### Reading a table of crystals of space group C2/m that contain oxygen: band gap, mean nearest-neighbour distance and maximum atomic spin moment

We begin with a table of 15 crystals of space group C2/m that contain oxygen, giving the band gap, mean nearest-neighbour distance and maximum atomic spin moment of each as calculated with PBEsol in the program VASP.

\begin{tabular}{lrrr}
\hline
crystal & band gap (eV) & mean nearest-neighbour distance (Å) & max. spin moment of an atom (μB) \\
\hline
MnFeO2 & 0.0 & 2.1168 & 4.18 \\
Na2IrO3 & 0.0 & 2.1184 & 0.60 \\
AlRuBi2O6 & 0.0 & 1.9812 & 0.54 \\
HfRuSn2O6 & 0.0 & 2.0795 & 1.24 \\
Mg3CuO4 & 0.0 & 2.0524 & 0.59 \\
V3IrO8 & 0.0 & 1.9025 & 0.69 \\
Ti3VO8 & 0.0 & 1.9227 & 0.82 \\
TiNb2VO8 & 0.0 & 1.9775 & 1.65 \\
Li3Co2NiO6 & 0.0 & 1.9318 & 0.82 \\
Cr3SnO8 & 0.0 & 1.9022 & 2.04 \\
VO2 & 0.0 & 1.8048 & 1.11 \\
Fe2P2O7 & 0.3 & 1.6257 & 3.60 \\
La2AlFeO6 & 0.4 & 2.0073 & 3.96 \\
LiCrO2 & 1.2 & 2.0019 & 2.61 \\
Gd2O3 & 2.9 & 2.2600 & 6.78 \\
\hline
\end{tabular}

Setting the mean nearest-neighbour distance against the band gap, we find no consistent pattern in these crystals. The mean nearest-neighbour distance hardly distinguishes TiNb2VO8 (1.9775 Å) from LiCrO2 (2.0019 Å), yet their band gaps differ markedly, at 0.0 eV and 1.2 eV. No crystal in the table exceeds the mean nearest-neighbour distance of Gd2O3, which is 2.2600 Å, and none falls below that of Fe2P2O7, which is 1.6257 Å.